### Effective electron mass, elastic constant C12 and mean nearest-neighbour distance for a set of crystals of space group P-3m1

Using VASP 6.6.1 with PBEsol, I obtained effective electron mass, elastic constant C12 and mean nearest-neighbour distance for 11 crystals of space group P-3m1. These are listed in the table.

| crystal | electron mass (mₑ) | C12 (GPa) | mean nearest-neighbour distance (Å) |
|---|---|---|---|
| Sr2CaTe3 | 0.33 | 19.26 | 3.2367 |
| La2SO2 | 0.93 | 81.82 | 2.5202 |
| Li6I3N | 0.36 | 23.22 | 2.4565 |
| Ca2ZnO3 | 0.37 | 114.96 | 2.2782 |
| CaMg2N2 | 0.22 | 66.58 | 2.2091 |
| Ba3ZrTi2O9 | 0.58 | 100.25 | 2.1617 |
| YScAl2O6 | 0.42 | 134.64 | 1.9214 |
| LuScAl2O6 | 0.41 | 136.79 | 1.9179 |
| Rb2BaMgP2O8 | 0.42 | 72.23 | 1.8513 |
| Hf2CN4 | 1.08 | 168.67 | 1.7121 |
| Ti2CN4 | 1.18 | 164.86 | 1.6410 |

Of all the crystals, Hf2CN4 has the highest elastic constant C12, at 168.67 GPa, and Sr2CaTe3 has the lowest, at 19.26 GPa. Crystals with a larger mean nearest-neighbour distance mostly have a lower elastic constant C12. An exception is Ca2ZnO3: its mean nearest-neighbour distance (2.2782 Å) is larger than that of Rb2BaMgP2O8 (1.8513 Å), yet its elastic constant C12 (114.96 GPa) is higher than that of Rb2BaMgP2O8 (72.23 GPa). Another exception concerns La2SO2 and CaMg2N2: La2SO2 has the larger mean nearest-neighbour distance (2.5202 Å against 2.2091 Å), yet its elastic constant C12 is higher than that of CaMg2N2 (81.82 GPa against 66.58 GPa). Some of these crystals exist only on paper, and calculations like these do not show whether they can all be made.